### Computed effective hole mass, band gap and effective electron mass for a set of crystals of space group P6_3mc

Calculated values (GLLB-SC, GPAW 26.7.0) of the effective hole mass, band gap and effective electron mass are tabulated for 10 crystals of space group P6_3mc. The calculations used structures previously relaxed with PBE. The column of mean atomic mass was obtained from the formula alone.

| crystal | hole mass (mₑ) | band gap (eV) | electron mass (mₑ) | mean atomic mass (u) |
|---|---|---|---|---|
| Zn3Te2Se | 0.24 | 1.07 | 0.11 | 88 |
| SnC | 0.19 | 1.07 | 0.07 | 65 |
| GeSnC2 | 0.29 | 1.69 | 0.14 | 54 |
| ZnTe | 0.22 | 1.76 | 0.09 | 96 |
| CdS | 0.41 | 2.27 | 0.17 | 72 |
| GeSiC2 | 0.58 | 3.02 | 0.37 | 31 |
| Si2GeC3 | 0.55 | 3.22 | 0.47 | 27 |
| ZnS | 0.45 | 3.47 | 0.20 | 49 |
| K6ZnTe4 | 1.13 | 3.78 | 0.39 | 74 |
| Mg3Te2Se | 0.72 | 3.86 | 0.24 | 68 |

The effective hole mass ranges from 0.19 mₑ for SnC to 1.13 mₑ for K6ZnTe4. The effective hole mass and the effective electron mass tend to increase together. Against the tendency, the effective electron mass of Mg3Te2Se is smaller than that of Si2GeC3 (0.24 mₑ against 0.47 mₑ), although Mg3Te2Se has the larger effective hole mass (0.72 mₑ against 0.55 mₑ).